# Computed minimum direct gap, electron affinity and ionisation energy of selected films that contain cadmium

Using PBEsol+D3 as implemented in SIESTA, the minimum direct gap, electron affinity and ionisation energy of 9 films that contain cadmium were calculated. The results are shown below. Structural relaxation had been done earlier, with PBE.

```
crystal	crystal structure	film	minimum direct gap (eV)	electron affinity (eV)	ionisation energy (eV)
SrCdGeTe4(100)	P-42m	21.0 Å	0.3	5.076	5.4
Cd2SiO4(010)	Pbam	9.7 Å	0.5	4.735	5.2
Zn3CdO4(11-20)	P3m1	6.7 Å	1.2	4.519	5.8
Zn2CdO3(11-20)	P3m1	5.1 Å	1.4	4.405	5.7
ZnCdO2(11-20)	R3m	5.1 Å	1.2	4.266	5.4
Cd3Hg2SeS4(11-20)	R3m	6.4 Å	1.5	4.081	5.6
MgCd4Se5(11-20)	R3m	6.5 Å	1.8	3.908	5.7
MgCd2SeS2(11-20)	P3m1	6.3 Å	2.2	3.712	5.9
Mg2ZnCdO4(11-20)	P3m1	5.1 Å	1.6	3.658	5.2
```

- Among these crystals, MgCd2SeS2(11-20) has the largest minimum direct gap, at 2.2 eV, and SrCdGeTe4(100) the smallest, at 0.3 eV.
- Taken as a whole, the table shows a tendency for the minimum direct gap to be smaller in crystals whose electron affinity is larger.
- For Zn2CdO3(11-20) (electron affinity 4.405 eV, minimum direct gap 1.4 eV) and ZnCdO2(11-20) (electron affinity 4.266 eV, minimum direct gap 1.2 eV), the tendency fails: the larger electron affinity belongs to Zn2CdO3(11-20), yet its minimum direct gap is larger.
- Averaged over the 3 crystals that contain magnesium, the minimum direct gap is 1.9 eV, compared with 1.0 eV for the rest.